# Density, mean nearest-neighbour distance and density of states near the Fermi level in a set of crystals that contain scandium

The density, mean nearest-neighbour distance and density of states near the Fermi level shown below were not measured but calculated, with r2SCAN in VASP, for 14 crystals that contain scandium. The mean atomic mass in the table is not a result of the calculations. It follows directly from the chemical formula.

\begin{tabular}{lrrrr}
\hline
crystal & density (g/cm³) & mean nearest-neighbour distance (Å) & mean atomic mass (u) & DOS within 0.2 eV of the Fermi level (states/eV per atom) \\
\hline
Sc3CoC4 (Immm) & 4.5 & 1.87 & 30 & 0.341 \\
ScB4As5 (R3m) & 4.9 & 2.13 & 46 & 0.347 \\
ScTaN2 (P6\_3/mmc) & 9.8 & 2.21 & 63 & 0.016 \\
MgSc2C2 (P-3m1) & 3.4 & 2.35 & 28 & 0.045 \\
ScTaCdAs (Pmmn) & 8.3 & 2.62 & 103 & 0.559 \\
ScTaSnAs (Pmmn) & 8.2 & 2.65 & 105 & 0.606 \\
ScAs (P6\_3/mmc) & 3.9 & 2.68 & 60 & 0.048 \\
ScSe (rock salt) & 5.0 & 2.73 & 62 & 0.605 \\
ScHgPd2 (Heusler) & 10.9 & 2.83 & 115 & 0.562 \\
Sc2Ga (P6\_3/mmc) & 4.3 & 2.87 & 53 & 1.293 \\
Y3Sc3FeSb2 (Amm2) & 5.3 & 2.88 & 78 & 0.927 \\
Sc2Al (P6\_3/mmc) & 3.0 & 2.91 & 39 & 1.192 \\
Sc2In (P6\_3/mmc) & 4.9 & 2.99 & 68 & 1.367 \\
ScSn2 (cubic Laves) & 6.1 & 3.18 & 94 & 1.166 \\
\hline
\end{tabular}

As a rule of thumb for this table, a larger mean nearest-neighbour distance mostly comes with a higher density of states near the Fermi level, even if not every pair of crystals follows it. The comparison of ScTaN2 with Sc3CoC4 goes against the trend. Although ScTaN2 has the larger mean nearest-neighbour distance of the two, 2.21 Å rather than 1.87 Å, its density of states near the Fermi level is lower: 0.016 states/eV per atom against 0.341 states/eV per atom.